Computed density of states near the Fermi level and density of states at the Fermi level for crystals that contain niobium

For 6 crystals that contain niobium I have computed the density of states near the Fermi level and density of states at the Fermi level with PBE+D3(BJ), using GPAW. The results are collected in the table below. The mean atomic mass in the table is not a result of the calculations. It follows directly from the chemical formula.

```
crystal    structure  DOS within 0.2 eV of the Fermi level (states/eV per atom)  mean atomic mass (u)  DOS at the Fermi level (states/eV per atom)
NbFeSe4           Cm                                                      0.309                 77.44                                          0.3
NbMoS4         P-6m2                                                      0.431                 52.85                                          0.4
NbWSeS3         P3m1                                                      0.459                 75.32                                          0.4
NbPtSe2S2       P2/m                                                      0.648                 85.01                                          0.7
NbS2        P6_3/mmc                                                      0.867                 52.34                                          1.0
NbTeS          P-6m2                                                      1.153                 84.19                                          1.4
```

No crystal in the table exceeds NbTeS in density of states near the Fermi level (1.153 states/eV per atom), and none falls below NbFeSe4 (0.309 states/eV per atom). A higher density of states near the Fermi level goes, in most cases, with a higher density of states at the Fermi level. I have separated the 3 crystals that contain selenium from the rest. Their mean density of states near the Fermi level is 0.472 states/eV per atom, against 0.817 states/eV per atom for the others.